**Calculated formation energy and volume per atom of crystals that contain gallium**

This table holds calculated values of the formation energy and volume per atom for 11 crystals that contain gallium, obtained with LDA in CP2K. The formula fixes the mean atomic mass, so this column does not depend on the calculations.

| crystal | structure | mean atomic mass (u) | formation energy (eV/atom) | volume per atom (Å³) |
|---|---|---|---|---|
| GaB2N3 | C2/m | 22.2 | -0.943 | 10.271 |
| GaAlN2 | Pmn2_1 | 31.2 | -1.291 | 10.688 |
| Ga4O3 | P2_1/m | 46.7 | -1.235 | 12.739 |
| AlGa2InP4 | Cm | 50.6 | -0.399 | 21.012 |
| Al3GaTeSeS2 | P1 | 52.7 | -0.640 | 24.903 |
| GaIn3N4 | P3m1 | 58.8 | -0.299 | 14.253 |
| NaGaTeSe | R3m | 74.8 | -0.100 | 29.016 |
| GaIn3As2P2 | Pmm2 | 78.2 | -0.234 | 24.813 |
| Ga3SbAs2 | P3m1 | 80.1 | -0.241 | 24.073 |
| Ga2In4Sb3AsP2 | P1 | 91.7 | -0.168 | 27.463 |
| Ga2GeTe4 | R3m | 103.2 | -0.176 | 25.812 |

The volume per atom ranges from 10.271 Å³ for GaB2N3 to 29.016 Å³ for NaGaTeSe. Where the volume per atom is larger, the formation energy is mostly higher too. Compared with GaIn3N4, Al3GaTeSeS2 has a larger volume per atom, 24.903 Å³ against 14.253 Å³, but a formation energy that is lower, -0.640 eV/atom against -0.299 eV/atom.